## Computed values of density, lattice parameter a and minimum direct gap for crystals of space group I4_1/a that contain oxygen

The 6 crystals of space group I4_1/a that contain oxygen in the table below are compared by their density, lattice parameter a and minimum direct gap, which were computed with ABINIT 10.8.3 at the LDA level. The mean atomic mass is included for comparison, and it is obtained from the chemical formula rather than from the calculations.

| crystal | density (g/cm³) | a (Å) | minimum direct gap (eV) | mean atomic mass (u) |
|---|---|---|---|---|
| BaWO4 | 6.75 | 5.551 | 4.794 | 64 |
| BiVO4 | 7.33 | 5.066 | 2.139 | 54 |
| BiPO4 | 7.42 | 4.862 | 3.845 | 51 |
| BiAsO4 | 7.87 | 5.054 | 3.144 | 58 |
| SrWO4 | 6.78 | 5.333 | 4.466 | 56 |
| WPbO4 | 8.90 | 5.398 | 3.164 | 76 |

Of all the crystals in the table, BaWO4 has the largest lattice parameter a at 5.551 Å, while BiPO4 has the smallest lattice parameter a at 4.862 Å. Crystals with a larger lattice parameter a tend to have a higher mean atomic mass as well, although this is a general tendency and not a strict rule. When BaWO4 and WPbO4 are compared, the tendency is reversed: BaWO4 has the larger lattice parameter a, 5.551 Å against 5.398 Å, yet its mean atomic mass is lower, 64 u against 76 u. Taking only the 3 crystals that contain tungsten, the mean lattice parameter a is 5.427 Å, while for the remaining crystals it is 4.994 Å.